Here you find 6 crystals that contain lead with their volume per atom and minimum direct gap, all calculated with AM05+U using VASP.

| crystal | volume per atom (Å³) | minimum direct gap (eV) |
|---|---|---|
| ZrTiPb2O6 (Pmm2) | 13.7 | 2.59 |
| SrTi2PbO6 (Pmm2) | 12.3 | 2.41 |
| BaTi2PbO6 (Pmm2) | 12.7 | 2.30 |
| ZrTiPb2O6 (P4/mmm) | 13.3 | 2.03 |
| Sr3PbO4 (Pm-3m) | 17.1 | 1.57 |
| Zn2Pb2SeS3 (P3m1) | 26.1 | 1.20 |

The minimum direct gap ranges from 1.20 eV for Zn2Pb2SeS3 up to 2.59 eV for ZrTiPb2O6 (Pmm2). On the whole, minimum direct gap falls as volume per atom rises in this table, though not in every case. Compare ZrTiPb2O6 (Pmm2) with BaTi2PbO6: with volume per atom values of 13.7 Å³ and 12.7 Å³, the volume per atom of ZrTiPb2O6 (Pmm2) is larger. Its minimum direct gap, however, is larger, at 2.59 eV against 2.30 eV.